# Data: mean nearest-neighbour distance, work function and surface energy of films that contain nickel

For each of 8 films that contain nickel, the table gives mean nearest-neighbour distance, work function and surface energy. These are PBE results obtained with VASP.

```
crystal,crystal structure,film,mean nearest-neighbour distance (Å),work function (eV),surface energy (J/m²)
CoNiSi(100),Pmn2_1,3.7 Å,2.340,4.70,2.151
ZnNi(110),P4/mmm,7.7 Å,2.489,4.47,1.596
Ni2Cu3(001),C2/m,4.0 Å,2.439,4.59,2.248
ZnNi2Cu(110),Heusler,6.1 Å,2.445,4.78,1.659
NiTe2(10-10),CdI2 type,6.7 Å,2.525,4.94,0.351
Ni3Ag2Sn2(001),C2/m,5.1 Å,2.533,4.36,1.039
AlCo2Ni(100),I4/mmm,3.6 Å,2.385,4.46,2.101
ZrHfNi2Sn2(11-20),R3m,8.7 Å,2.561,4.09,1.855
```

Mean nearest-neighbour distance and surface energy tend to move in opposite directions: where mean nearest-neighbour distance is larger, surface energy is mostly lower. The tendency does not hold for ZrHfNi2Sn2(11-20) and ZnNi(110). Although the mean nearest-neighbour distance of ZrHfNi2Sn2(11-20) (2.561 Å) is larger than that of ZnNi(110) (2.489 Å), its surface energy (1.855 J/m²) is higher than that of ZnNi(110) (1.596 J/m²). Surface energy: maximum 2.248 J/m² (Ni2Cu3(001)), minimum 0.351 J/m² (NiTe2(10-10)).